### A table of point defects in crystals that contain carbon with their maximum gap near the Fermi level and maximum shift of a host atom

For 10 point defects in crystals that contain carbon, the maximum gap near the Fermi level and maximum shift of a host atom given below were calculated with PBE using GPAW.

| crystal | crystal structure | defect | max. gap near the Fermi level (eV) | max. shift of a host atom (Å) |
|---|---|---|---|---|
| SnC | wurtzite | Sn interstitial, cell of 37 atoms | 0.2 | 1.05 |
| Si4SnC5 | R3m | H interstitial, cell of 31 atoms | 1.0 | 0.20 |
| Ga2CS | P3m1 | Ga vacancy (3-fold site), +2% biaxial strain in the (0001) plane, cell of 35 atoms | 0.2 | 0.38 |
| NaLiC2 | C2 | C vacancy (site 3 of 3), cell of 23 atoms | 0.8 | 0.64 |
| SiC | zinc blende | Li interstitial, cell of 55 atoms | 1.3 | 0.08 |
| TaGaC2 | R3m | Ta vacancy, cell of 27 atoms | 0.8 | 0.45 |
| MnCO3 | R-3c | Mn vacancy, cell of 39 atoms | 1.2 | 0.34 |
| GeC | zinc blende | C interstitial, cell of 55 atoms | 0.8 | 0.67 |
| PbCO4 | I4_1md | C interstitial, cell of 25 atoms | 0.7 | 1.88 |
| Si5SnC6 | P3m1 | Sn-on-Si antisite (site 4 of 5), cell of 48 atoms | 0.9 | 0.21 |

A larger maximum gap near the Fermi level tends to go with a smaller maximum shift of a host atom in this table. For the C interstitial in GeC and the Ga vacancy in Ga2CS, the maximum gap near the Fermi level is 0.8 eV and 0.2 eV, and the maximum shift of a host atom is 0.67 Å and 0.38 Å. Here the crystal with the larger maximum gap near the Fermi level has the larger maximum shift of a host atom, against the tendency. Of the crystals listed, 3 contain silicon. Their mean maximum gap near the Fermi level is 1.1 eV, compared with 0.7 eV for the others.